Films that contain carbon: calculated density of states near the Fermi level, mean nearest-neighbour distance, work function and surface energy

Listed here are 19 films that contain carbon together with their density of states near the Fermi level, mean nearest-neighbour distance, work function and surface energy, as calculated in Quantum ESPRESSO at the PBEsol level.

```
crystal           crystal structure    film  DOS within 0.2 eV of the Fermi level (states/eV per atom)  mean nearest-neighbour distance (Å)  work function (eV)  surface energy (J/m²)
Ti3MoCN(010)                   Imm2   4.2 Å                                                       0.82                                2.031               3.509                    2.1
Mo2SiC(100)                  Pmn2_1   8.9 Å                                                       0.76                                2.118               4.458                    2.9
V2C(010)                       Pbcn   5.7 Å                                                       1.03                                1.941               3.587                    3.7
Hf2TiMoC4(010)                 C2/m   4.7 Å                                                       0.53                                2.126               3.859                    3.6
TaNbCN(11-20)                   R3m   9.4 Å                                                       0.45                                2.100               3.964                    3.0
Hf5C2N3(110)                 I4/mmm   9.1 Å                                                       0.20                                2.184               2.745                    1.7
Hf2TiC3(001)                   Immm  19.1 Å                                                       0.25                                2.203               3.453                    3.8
HfTiCN(11-20)                   R3m   9.4 Å                                                       0.39                                2.087               3.415                    3.4
TiMoC(11-20)                   P3m1   7.5 Å                                                       0.77                                2.044               3.600                    3.3
Ti2Mo2CN(100)                 I-4m2   6.3 Å                                                       0.81                                2.003               4.064                    2.2
Ta3NbC4(010)                   C2/m   4.7 Å                                                       0.63                                2.162               4.221                    3.7
ZrTaCN(110)                  P4/mmm   6.7 Å                                                       0.36                                2.181               2.956                    1.7
ZrNbC2(11-20)                  R-3m   9.6 Å                                                       0.37                                2.167               3.556                    3.4
ZrTaC2(10-10)                  R-3m   4.6 Å                                                       0.63                                2.089               4.221                    4.1
Hf2Ti2C3N(11-20)               R-3m   7.9 Å                                                       0.30                                2.118               3.735                    3.4
NbC(001)                  rock salt   6.7 Å                                                       0.39                                2.153               3.626                    1.7
Zr2VCN2(010)                   Imm2   9.0 Å                                                       0.38                                2.116               3.022                    1.4
Zr2SeC(11-20)                  R-3m   6.9 Å                                                       0.53                                2.358               3.499                    2.1
V2SiC(11-20)                   R-3m   5.7 Å                                                       0.83                                2.084               3.938                    2.7
```

On the whole, the density of states near the Fermi level tends to be lower where the mean nearest-neighbour distance is larger. Compare Zr2SeC(11-20) and Hf2Ti2C3N(11-20): the mean nearest-neighbour distance is larger for Zr2SeC(11-20) (2.358 Å as opposed to 2.118 Å), yet the density of states near the Fermi level of Zr2SeC(11-20) is higher, at 0.53 states/eV per atom against 0.30 states/eV per atom. Another exception is Ta3NbC4(010), whose mean nearest-neighbour distance of 2.162 Å is larger than the 2.087 Å of HfTiCN(11-20), while its density of states near the Fermi level of 0.63 states/eV per atom is nonetheless higher than that of HfTiCN(11-20), which is 0.39 states/eV per atom. Zr2SeC(11-20) has the largest mean nearest-neighbour distance in the table, at 2.358 Å, while V2C(010) has the smallest, at 1.941 Å.